# On the maximum gap near the Fermi level, distance to the site's neighbours and change in volume per atom of point defects in crystals that contain molybdenum

What follows is a table of 8 point defects in crystals that contain molybdenum together with their maximum gap near the Fermi level, distance to the site's neighbours and change in volume per atom. The values are not measured but calculated, using PBE+D3(BJ) as implemented in VASP.

| crystal | crystal structure | defect | max. gap near the Fermi level (eV) | mean distance to neighbours (Å) | change in volume (%) |
|---|---|---|---|---|---|
| WMo3S8 | Pmm2 | Se-doped, cell of 24 atoms | 0.768 | 2.5232 | 0.94 |
| Mo2TeSe3 | P3m1 | Br-doped, cell of 24 atoms | 0.426 | 2.6279 | 0.08 |
| MoS2 | P6_3/mmc | W-doped, +2.4% biaxial strain in the (0001) plane, cell of 24 atoms | 0.604 | 2.4156 | 0.05 |
| WMoS4 | P-6m2 | Cl-doped, cell of 24 atoms | 0.604 | 2.5086 | -0.37 |
| Mo2SeS3 | P3m1 | As-doped, cell of 24 atoms | 0.519 | 2.5301 | -0.40 |
| MoTeSe | P6_3mc | S-doped, cell of 24 atoms | 0.526 | 2.4148 | -0.78 |
| MoSeS | P-6m2 | 12.5% P | 0.428 | 2.4254 | -1.19 |
| WMoSe4 | Pmma | P-doped, cell of 24 atoms | 0.428 | 2.4059 | -1.48 |

Of the crystals listed, Br-doped Mo2TeSe3 has the largest distance to the site's neighbours, 2.6279 Å, and P-doped WMoSe4 the smallest, at 2.4059 Å. The change in volume per atom and the distance to the site's neighbours tend to go together: where the change in volume per atom is larger, the distance to the site's neighbours is mostly larger as well. A departure from this tendency is seen for W-doped MoS2 and As-doped Mo2SeS3. Of the two, W-doped MoS2 has the larger change in volume per atom, 0.05 % compared with -0.40 %, whereas its distance to the site's neighbours, 2.4156 Å, is smaller than the 2.5301 Å of As-doped Mo2SeS3.